## Calculated volume per atom and density of crystals that contain zirconium

Given below are volume per atom and density of 16 crystals that contain zirconium, as calculated with MACE-MPA-0+D3(BJ) using MACE 0.3.16. The mean atomic mass column is fixed by composition and is not a result of the calculations.

```json
[
  {"crystal": "Zr2HfGeO8", "structure": "P-4m2", "volume per atom (Å³)": 11.120, "density (g/cm³)": 7.0, "mean atomic mass (u)": 46.8},
  {"crystal": "BaSrZrTiO6", "structure": "F-43m", "volume per atom (Å³)": 13.594, "density (g/cm³)": 5.6, "mean atomic mass (u)": 46.0},
  {"crystal": "ZrSnO4", "structure": "I4_1/a", "volume per atom (Å³)": 11.738, "density (g/cm³)": 6.5, "mean atomic mass (u)": 45.7},
  {"crystal": "ZrHfO4", "structure": "Cmmm", "volume per atom (Å³)": 12.860, "density (g/cm³)": 7.2, "mean atomic mass (u)": 55.6},
  {"crystal": "ZrSi2O6", "structure": "C222", "volume per atom (Å³)": 17.253, "density (g/cm³)": 2.6, "mean atomic mass (u)": 27.0},
  {"crystal": "Na2CaZrO4", "structure": "C2/m", "volume per atom (Å³)": 12.943, "density (g/cm³)": 3.9, "mean atomic mass (u)": 30.2},
  {"crystal": "Ba2ZrSnO6", "structure": "P4/mmm", "volume per atom (Å³)": 14.783, "density (g/cm³)": 6.5, "mean atomic mass (u)": 58.1},
  {"crystal": "ZrO2", "structure": "P3_121", "volume per atom (Å³)": 25.531, "density (g/cm³)": 2.7, "mean atomic mass (u)": 41.1},
  {"crystal": "ZrSnO4", "structure": "P-42_1m", "volume per atom (Å³)": 12.795, "density (g/cm³)": 5.9, "mean atomic mass (u)": 45.7},
  {"crystal": "ZrSnO4", "structure": "I4_1md", "volume per atom (Å³)": 12.865, "density (g/cm³)": 5.9, "mean atomic mass (u)": 45.7},
  {"crystal": "CaZrAl2O6", "structure": "R32", "volume per atom (Å³)": 9.892, "density (g/cm³)": 4.7, "mean atomic mass (u)": 28.1},
  {"crystal": "Zr2BrN2Cl", "structure": "Pmm2", "volume per atom (Å³)": 20.630, "density (g/cm³)": 4.4, "mean atomic mass (u)": 54.3},
  {"crystal": "ZrHf2TiO8", "structure": "P-42m", "volume per atom (Å³)": 10.859, "density (g/cm³)": 8.0, "mean atomic mass (u)": 52.0},
  {"crystal": "Sc4ZrHfO10", "structure": "Amm2", "volume per atom (Å³)": 13.630, "density (g/cm³)": 4.6, "mean atomic mass (u)": 38.1},
  {"crystal": "SrZr2PbO6", "structure": "P4/mmm", "volume per atom (Å³)": 14.601, "density (g/cm³)": 6.5, "mean atomic mass (u)": 57.3},
  {"crystal": "Zr2Hf4SiGeO16", "structure": "P-4m2", "volume per atom (Å³)": 12.352, "density (g/cm³)": 7.0, "mean atomic mass (u)": 52.2}
]
```

Where the mean atomic mass is higher, the density is usually higher as well. Compare Zr2BrN2Cl (mean atomic mass 54.3 u, density 4.4 g/cm³) with ZrSnO4 (I4_1/a) (mean atomic mass 45.7 u, density 6.5 g/cm³). Zr2BrN2Cl has the higher mean atomic mass, yet the lower density. Zr2BrN2Cl has the heavier atoms but is still less dense than ZrSnO4 (I4_1/a). Its atoms take up more room (20.630 Å³ against 11.738 Å³ per atom), and density is mean atomic mass over volume per atom. That explains the difference. One more exception concerns Ba2ZrSnO6 and ZrHf2TiO8. The mean atomic mass is higher for Ba2ZrSnO6 (58.1 u) than for ZrHf2TiO8 (52.0 u), while the density of Ba2ZrSnO6 (6.5 g/cm³) is lower than that of ZrHf2TiO8 (8.0 g/cm³). The density of Ba2ZrSnO6 is below that of ZrHf2TiO8 in spite of heavier atoms. This follows from the larger volume per atom of Ba2ZrSnO6, 14.783 Å³ against 10.859 Å³, since density equals mean atomic mass divided by volume per atom. The mean density is 6.8 g/cm³ for the 5 crystals that contain hafnium and 5.0 g/cm³ for all others.